**Point defects in crystals that contain hafnium compared by outward shift of the neighbours and maximum shift of a host atom**

We report here the outward shift of the neighbours and maximum shift of a host atom of 10 point defects in crystals that contain hafnium. Each value comes from a PET-OMat-S calculation run in UPET.

| crystal | crystal structure | defect | mean outward shift of neighbours (Å) | max. shift of a host atom (Å) |
|---|---|---|---|---|
| Hf2Nb3WN6 | P3m1 | W-on-Hf antisite (site 1 of 2), cell of 48 atoms | -0.04 | 0.046 |
| HfO2 | P4_2/mnm | O vacancy, cell of 23 atoms | -0.04 | 0.069 |
| HfTaC2 | R-3m | C vacancy, cell of 27 atoms | 0.08 | 0.099 |
| HfPtSi | Pnma | Pt-on-Si antisite, cell of 24 atoms | 0.04 | 0.210 |
| HfNbCN | R3m | N-on-C antisite, cell of 28 atoms | 0.05 | 0.088 |
| HfC | rock salt | Hf vacancy, cell of 31 atoms | 0.11 | 0.114 |
| Hf3Ge3N8 | Imm2 | Ge vacancy (5-fold site), cell of 27 atoms | 0.56 | 0.755 |
| HfTaNbC3 | Imm2 | Hf vacancy, cell of 29 atoms | 0.03 | 0.102 |
| Hf2TiVO8 | Cmm2 | O vacancy (site 2 of 4), cell of 23 atoms | 0.24 | 0.344 |
| ZrHfSi2O8 | I-4m2 | Zr-on-Si antisite (site 2 of 2), cell of 36 atoms | 0.25 | 0.271 |

The maximum shift of a host atom and the outward shift of the neighbours tend to rise together: a larger maximum shift of a host atom usually comes with a larger outward shift of the neighbours. An exception is found in the Pt-on-Si antisite in HfPtSi and the C vacancy in HfTaC2. The maximum shift of a host atom is 0.210 Å for the Pt-on-Si antisite in HfPtSi and 0.099 Å for the C vacancy in HfTaC2, so the Pt-on-Si antisite in HfPtSi has the larger maximum shift of a host atom, while its outward shift of the neighbours, 0.04 Å, is smaller than that of the C vacancy in HfTaC2, 0.08 Å. The maximum shift of a host atom ranges from 0.046 Å for the W-on-Hf antisite in Hf2Nb3WN6 to 0.755 Å for the Ge vacancy in Hf3Ge3N8. Averaged over the 3 crystals that contain niobium, the maximum shift of a host atom is 0.079 Å. For the remaining crystals the average is 0.266 Å.